For 8 films that contain gallium, the surface energy and mean nearest-neighbour distance were calculated with SevenNet-0 using SevenNet, and the results are gathered in the following table.

```json
[
  {"crystal": "Al2Ga2InSb5(11-20)", "crystal structure": "R3m", "film": "8.9 Å", "surface energy (J/m²)": 0.37, "mean nearest-neighbour distance (Å)": 2.6808},
  {"crystal": "Al2GaIn2P5(11-20)", "crystal structure": "R3m", "film": "8.0 Å", "surface energy (J/m²)": 0.61, "mean nearest-neighbour distance (Å)": 2.3873},
  {"crystal": "GaIn2P3(100)", "crystal structure": "I-4m2", "film": "6.1 Å", "surface energy (J/m²)": 0.57, "mean nearest-neighbour distance (Å)": 2.4658},
  {"crystal": "Al3Ga2As5(100)", "crystal structure": "Imm2", "film": "4.1 Å", "surface energy (J/m²)": 0.45, "mean nearest-neighbour distance (Å)": 2.4346},
  {"crystal": "ZnGaAgSe3(010)", "crystal structure": "Cm", "film": "8.0 Å", "surface energy (J/m²)": 0.22, "mean nearest-neighbour distance (Å)": 2.4476},
  {"crystal": "Ga3In2Sb5(11-20)", "crystal structure": "R3m", "film": "8.9 Å", "surface energy (J/m²)": 0.32, "mean nearest-neighbour distance (Å)": 2.7148},
  {"crystal": "GaAlSb2(010)", "crystal structure": "Pmc2_1", "film": "7.6 Å", "surface energy (J/m²)": 0.41, "mean nearest-neighbour distance (Å)": 2.6446},
  {"crystal": "AlGaIn2N4(11-20)", "crystal structure": "P3m1", "film": "5.1 Å", "surface energy (J/m²)": 1.26, "mean nearest-neighbour distance (Å)": 1.9518}
]
```

Of all the crystals listed, Ga3In2Sb5(11-20) shows the largest mean nearest-neighbour distance (2.7148 Å), while the smallest mean nearest-neighbour distance belongs to AlGaIn2N4(11-20) (1.9518 Å). In most cases, a crystal whose surface energy is higher than that of another has the smaller mean nearest-neighbour distance of the two, though some pairs depart from this pattern. Al2Ga2InSb5(11-20) runs against this tendency: its surface energy of 0.37 J/m² is higher than that of ZnGaAgSe3(010) (0.22 J/m²), yet its mean nearest-neighbour distance, 2.6808 Å, is larger than the 2.4476 Å found for ZnGaAgSe3(010).